Values of maximum gap near the Fermi level and maximum atomic spin moment in point defects in crystals that contain sulfur

Using VASP and PBEsol, we obtained the maximum gap near the Fermi level and maximum atomic spin moment of 12 point defects in crystals that contain sulfur, listed in the table that follows.

| crystal | crystal structure | defect | max. gap near the Fermi level (eV) | max. spin moment of an atom (μB) |
|---|---|---|---|---|
| LiCSN | P6_3mc | 12.5% O | 3.5 | 0.303 |
| CsLaS2 | R-3m | Cs vacancy, +2% biaxial strain in the (0001) plane, cell of 27 atoms | 2.6 | 0.059 |
| MgZnS2 | P-4m2 | Zn vacancy, +1.5% biaxial strain in the (001) plane, cell of 31 atoms | 2.4 | 0.199 |
| In2SeS | – | Sb-doped, sheet, cell of 32 atoms | 1.1 | 0.174 |
| Rb2GeS3 | C2/m | 16.7% Br | 1.0 | 0.231 |
| InPS4 | C2 | 25% As, +0.75% biaxial strain in the (100) plane | 0.7 | 0.317 |
| K2MnS2 | Ibam | 25% Ba | 0.4 | 3.792 |
| CrAgS2 | R3m | S vacancy (6-fold site), −2% biaxial strain in the (0001) plane, cell of 27 atoms | 0.3 | 2.882 |
| NaCrS2 | R-3m | P-doped, −3% biaxial strain in the (0001) plane, cell of 28 atoms | 0.3 | 2.814 |
| FeS2 | Pa-3 | 6.25% P | 0.3 | 0.301 |
| MnCdS2 | R3m | Mn vacancy, cell of 27 atoms | 0.2 | 4.069 |
| BaLa2MnS5 | I4/mcm | Lu-doped, cell of 36 atoms | 0.2 | 3.910 |

Crystals with a larger maximum gap near the Fermi level tend to have a smaller maximum atomic spin moment, though not necessarily without exceptions. LiCSN with 12.5% O and Sb-doped In2SeS run against this pattern. LiCSN with 12.5% O has the larger maximum gap near the Fermi level (3.5 eV vs. 1.1 eV), and still its maximum atomic spin moment, 0.303 μB, is larger than the 0.174 μB found for Sb-doped In2SeS. The maximum atomic spin moment ranges from 0.059 μB for the Cs vacancy in CsLaS2 to 4.069 μB for the Mn vacancy in MnCdS2. The 3 crystals that contain manganese have a mean maximum atomic spin moment of 3.924 μB, compared with 0.809 μB for the rest.